# Distance to the site's neighbours and change in volume per atom of point defects in crystals that contain arsenic

This table covers 12 point defects in crystals that contain arsenic. Their distance to the site's neighbours and change in volume per atom were calculated with PBEsol using the unnamed code.

```
crystal     crystal structure                      defect  mean distance to neighbours (Å)  change in volume (%)
Al2GaAs2P                  Cm                      25% Te                           2.6967                   3.1
Al2GaAsP2               I-4m2                      10% Pb                           2.7045                   2.6
In3AsP2                  P3m1                      25% Ge                           2.6590                   2.0
Ga5InAs6                   Pm                    8.33% Sn                           2.6392                   2.0
Ga7SbAs3P3               Imm2  Sn-doped, cell of 28 atoms                           2.5787                   1.8
Ga2AgAsSe2              I-4m2  Ge-doped, cell of 30 atoms                           2.5102                   0.8
In3As2P                  Pmm2  Ge-doped, cell of 24 atoms                           2.5993                   0.7
In4SbAs2P                P3m1  Ge-doped, cell of 32 atoms                           2.5964                   0.4
Al5GaAs6                 Pmm2  Se-doped, cell of 48 atoms                           2.5536                   0.2
MnCrAs                 P4/nmm  Fe-doped, cell of 24 atoms                           2.5564                  -0.2
Al8SbAs7                   C2  Zn-doped, cell of 32 atoms                           2.4743                  -0.3
AlIn4As2P3                R3m                     16.7% C                           2.4764                  -2.4
```

Between Zn-doped Al8SbAs7, at 2.4743 Å, and Al2GaAsP2 with 10% Pb, at 2.7045 Å, lie all other distances to the site's neighbours of the table. In most cases, a crystal whose distance to the site's neighbours is larger also has a larger change in volume per atom.

Against the trend, Ge-doped In3As2P combines a larger distance to the site's neighbours than Sn-doped Ga7SbAs3P3 (2.5993 Å versus 2.5787 Å) with a smaller change in volume per atom (0.7 % versus 1.8 %). Averaged over the 7 crystals that contain phosphorus, the distance to the site's neighbours is 2.6159 Å, against 2.5467 Å for the rest.